### Maximum shift of a host atom, gap between filled and empty levels and outward shift of the neighbours of point defects in crystals that contain molybdenum

This table holds maximum shift of a host atom, gap between filled and empty levels and outward shift of the neighbours for 6 point defects in crystals that contain molybdenum, each obtained from r2SCAN+rVV10 calculations run in VASP 6.6.1.

| crystal | crystal structure | defect | max. shift of a host atom (Å) | gap between filled and empty levels (eV) | mean outward shift of neighbours (Å) |
|---|---|---|---|---|---|
| Mo4Te6SeS | P3m1 | S-on-Mo antisite (site 4 of 4), cell of 36 atoms | 0.34 | 0.0 | 0.2 |
| WMo3Se8 | Pmm2 | Se-on-Mo antisite (site 1 of 3), cell of 24 atoms | 0.17 | 0.0 | 0.1 |
| WMo3Te6Se2 | Pm | W-on-Mo antisite (site 2 of 3), cell of 24 atoms | 0.01 | 0.9 | 0.0 |
| MoTe2 | P6_3/mmc | Mo vacancy, cell of 23 atoms | 0.08 | 0.0 | -0.1 |
| MoTeSe | Cm | Te vacancy (site 4 of 4), cell of 23 atoms | 0.07 | 0.1 | -0.1 |
| WMo3Te8 | Imm2 | Te vacancy (site 4 of 4), cell of 23 atoms | 0.13 | 0.3 | -0.1 |

As a rule, the entries with larger maximum shifts of a host atom show smaller gaps between filled and empty levels. Compare the Te vacancy in WMo3Te8 with the Mo vacancy in MoTe2: maximum shift of a host atom 0.13 Å and 0.08 Å, gap between filled and empty levels 0.3 eV and 0.0 eV. Here the larger maximum shift of a host atom comes with the larger gap between filled and empty levels. The 3 crystals that contain tungsten have a mean gap between filled and empty levels of 0.4 eV, the others one of 0.0 eV.